The table lists the minimum direct gap and effective electron mass of 13 crystals that contain lanthanum. All values were calculated with SCAN in VASP 6.6.1.

| crystal | minimum direct gap (eV) | electron mass (mₑ) |
|---|---|---|
| LaScAl2O6 (P-3m1) | 4.2 | 2.12 |
| LaLuAl2O6 (R32) | 5.5 | 1.46 |
| LaScO3 (P3m1) | 4.2 | 1.03 |
| LaYO3 (P3m1) | 4.9 | 1.00 |
| LaMgScO4 (I4mm) | 3.4 | 0.64 |
| La2YAlO6 (P3m1) | 3.4 | 0.63 |
| KLaHf2O6 (Amm2) | 4.3 | 0.62 |
| LaLuMgO4 (I4mm) | 3.4 | 0.55 |
| LaAl2BiO6 (P-3m1) | 2.8 | 0.49 |
| LaTeCl (P4/nmm) | 1.0 | 0.43 |
| LaTiAlGeO6 (F-43m) | 2.9 | 0.43 |
| LaAl2InO6 (R32) | 2.5 | 0.37 |
| KLaSn2O6 (P4/mmm) | 2.8 | 0.23 |

Of all entries, LaScAl2O6 shows the largest effective electron mass, 2.12 mₑ. At the other end is KLaSn2O6, with 0.23 mₑ. A larger minimum direct gap usually goes with a larger effective electron mass in this table.

LaYO3 goes against this. Its minimum direct gap is larger than that of LaScAl2O6 (4.9 eV against 4.2 eV). Yet its effective electron mass is smaller (1.00 mₑ against 2.12 mₑ). Group 1: the 3 crystals that contain scandium, mean effective electron mass 1.26 mₑ. Group 2: all others, mean effective electron mass 0.62 mₑ.